# A comparison of crystals that contain fluorine by mean nearest-neighbour distance and density

I used SevenNet with SevenNet-l3i5 to calculate the mean nearest-neighbour distance and density for 10 crystals that contain fluorine. The table gives the values I obtained. The mean atomic mass in the table is not a result of my calculations. It follows directly from the formula of each crystal.

| crystal | mean nearest-neighbour distance (Å) | mean atomic mass (u) | density (g/cm³) |
|---|---|---|---|
| K2MgF4 (I4/mmm) | 2.208 | 25 | 2.73 |
| Y3AlF12 (Im-3m) | 2.022 | 33 | 2.86 |
| CsAsF6 (R-3) | 1.970 | 40 | 3.46 |
| BaNaVF6 (P312) | 2.097 | 36 | 3.47 |
| CsRbGeF6 (P3m1) | 2.116 | 45 | 3.95 |
| NbSeF2 (P4/mmm) | 2.183 | 52 | 4.05 |
| RbKZn2F6 (Fm-3m) | 2.251 | 37 | 4.27 |
| Cs2CdF4 (I4/mmm) | 2.478 | 65 | 4.84 |
| BaLiF3 (cubic perovskite) | 2.198 | 40 | 5.00 |
| CsHgF3 (cubic perovskite) | 2.527 | 78 | 6.38 |

- Crystals with a higher mean atomic mass mostly have a higher density as well, though this is a tendency and not a strict rule.
- An example that breaks the pattern is NbSeF2 compared with BaLiF3. Its mean atomic mass (52 u) is higher than that of BaLiF3 (40 u), and still its density (4.05 g/cm³) is lower than the 5.00 g/cm³ of BaLiF3.
- Density is the mean atomic mass divided by the volume per atom. For NbSeF2 the volume per atom is 21.5 Å³, and for BaLiF3 it is 13.4 Å³. This is why NbSeF2 is less dense than BaLiF3, even though its atoms are heavier.